The table lists the Young's modulus, mean nearest-neighbour distance and bulk modulus of 14 crystals of space group P2/m, calculated with MACE-MPA-0 in MACE.

| crystal | Young's modulus (GPa) | mean nearest-neighbour distance (Å) | bulk modulus (GPa) |
|---|---|---|---|
| Zr2TiSnTe8 | 20.1 | 2.855 | 11 |
| SrCaAl4Si4 | 80.1 | 2.631 | 61 |
| CoCuPt2 | 217.1 | 2.659 | 212 |
| Co2RhRu | 150.9 | 2.409 | 223 |
| TiCr2MoN4 | 212.4 | 2.064 | 228 |
| MnFe3NiPt3 | 217.9 | 2.605 | 201 |
| MnFe4Pd5 | 178.5 | 2.680 | 160 |
| Ge4Te2SeS | 82.0 | 2.834 | 56 |
| TiIrMo2O8 | 181.7 | 2.002 | 203 |
| Pb4Te2SeS | 55.1 | 3.123 | 42 |
| NiAu2Pt | 117.8 | 2.756 | 172 |
| CoNiCu2 | 171.7 | 2.470 | 164 |
| Ca4SnPbO8 | 142.6 | 2.221 | 112 |
| Sn4Te2SeS | 52.6 | 3.034 | 43 |

The highest Young's modulus belongs to MnFe3NiPt3 (217.9 GPa), the lowest to Zr2TiSnTe8 (20.1 GPa). In most pairs of crystals, the one with the higher bulk modulus also has the higher Young's modulus. Co2RhRu goes against this: its bulk modulus is higher than that of MnFe3NiPt3 (223 GPa against 201 GPa), yet its Young's modulus is lower (150.9 GPa against 217.9 GPa). The same holds for NiAu2Pt relative to MnFe4Pd5: with 172 GPa against 160 GPa, NiAu2Pt has the higher bulk modulus, and its Young's modulus is nevertheless lower, at 117.8 GPa against 178.5 GPa. For Ge4Te2SeS 82.0 GPa, Sn4Te2SeS 52.6 GPa, Pb4Te2SeS 55.1 GPa, where only one element changes down its group, the Young's modulus follows no single direction. The 4 crystals that contain tellurium average 52.5 GPa in Young's modulus, the others 167.1 GPa.

Some of these crystals exist only on paper, and calculations like these do not show which of them can be made.